# Point defects in crystals that contain vanadium: distance to the site's neighbours and change in volume per atom

This section reports distance to the site's neighbours and change in volume per atom of 18 point defects in crystals that contain vanadium, computed with PBE in GPAW 26.7.0.

| crystal | crystal structure | defect | mean distance to neighbours (Å) | change in volume (%) |
|---|---|---|---|---|
| Sr2VReO6 | Fm-3m | 16.7% N | 1.87 | -0.74 |
| CaV2O6 | C2/m | 25% Mo | 1.88 | 2.90 |
| VGaC2 | R3m | Ge-doped, cell of 28 atoms | 2.01 | 0.68 |
| VF3 | R-3c | 25% Hf | 2.02 | 13.23 |
| VAlO3 | R3c | Sn-doped, cell of 40 atoms | 2.08 | 1.78 |
| Ta2VN3 | P-6 | 25% Nb, −2.25% biaxial strain in the (0001) plane | 2.12 | -0.16 |
| Ta5VC6 | P-3m1 | 20% W | 2.20 | -1.21 |
| KVCu2Se4 | Ama2 | 25% Co | 2.36 | -0.63 |
| V3Co4MoSi4 | P-43m | 25% Ga | 2.43 | 1.35 |
| Ta2VB6 | R-3m | Mo-doped, cell of 36 atoms | 2.43 | 0.71 |
| VMn | CsCl type | 6.25% Mo | 2.54 | 1.43 |
| VAlFe2 | Immm | 25% Zn, +2% biaxial strain in the (110) plane | 2.54 | 2.39 |
| V3Si | Pm-3n | 25% As | 2.67 | 0.57 |
| ZrV2 | cubic Laves | Ta-doped, cell of 24 atoms | 2.70 | 1.48 |
| VAl | P4/mmm | 25% Ga | 2.73 | -0.44 |
| V3Sn | Pm-3n | 12.5% Pb | 2.82 | 0.48 |
| TaV4Cr | F-43m | Mo-doped, cell of 24 atoms | 2.92 | -0.68 |
| Sc3V3Tl2C2 | P-4m2 | 12.5% Au | 3.05 | -0.63 |

VF3 with 25% Hf has the largest change in volume per atom in this set (13.23 %). The smallest value is that of Ta5VC6 with 20% W (-1.21 %). No clear relation between the distance to the site's neighbours and the change in volume per atom is apparent in this table. With almost equal distances to the site's neighbours, 2.01 Å for Ge-doped VGaC2 and 2.02 Å for VF3 with 25% Hf, the two crystals differ clearly in change in volume per atom, at 0.68 % and 13.23 %.